## Electron affinity and ionisation energy of films with (010) faces

The electron affinity and ionisation energy in this table were calculated for 17 films with (010) faces with HSE06@PBE. The calculations were run in GPAW. The crystal structures had been relaxed with r2SCAN before these calculations.

```
crystal	crystal structure	film	electron affinity (eV)	ionisation energy (eV)
BaSnS2(010)	P2_1/c	18.1 Å	1.78	4.286
Si3Sn(010)	Fmm2	14.5 Å, H-capped	3.65	4.651
AlIn2Sb2As(010)	Imm2	19.8 Å	4.00	4.826
CdP2(010)	Pna2_1	5.5 Å	3.34	4.835
Tl3AsSe2S(010)	Cm	9.6 Å	3.15	5.082
CaH2(010)	Pnma	8.9 Å	0.87	5.096
AlGa2As3(010)	Imm2	18.1 Å	3.94	5.446
AlIn2P3(010)	Cc	10.5 Å	3.55	5.731
Cd3Te2Se(010)	Imm2	6.7 Å	3.70	5.889
Zn3SeS2(010)	Imm2	11.6 Å	3.47	6.506
CaZn3O4(010)	Amm2	11.8 Å	3.74	6.702
Zn2SnO4(010)	Pbam	14.6 Å	4.47	7.600
LiBO2(010)	P2_1/c	10.9 Å	0.87	7.789
HfMoO5(010)	Cm	5.7 Å	3.92	8.036
CaCl2(010)	Pnnm	9.7 Å	2.04	8.791
BaCl2(010)	Pnma	4.7 Å	1.71	8.799
SiGeO4(010)	Pc	14.2 Å	4.42	9.370
```

AlGa2As3(010) and HfMoO5(010) differ little in electron affinity (3.94 eV and 3.92 eV) but clearly in ionisation energy (5.446 eV and 8.036 eV). No clear connection between the electron affinity and the ionisation energy can be seen among these crystals. Averaged over the 3 crystals that contain calcium, the electron affinity is 2.22 eV, compared with 3.28 eV for the rest.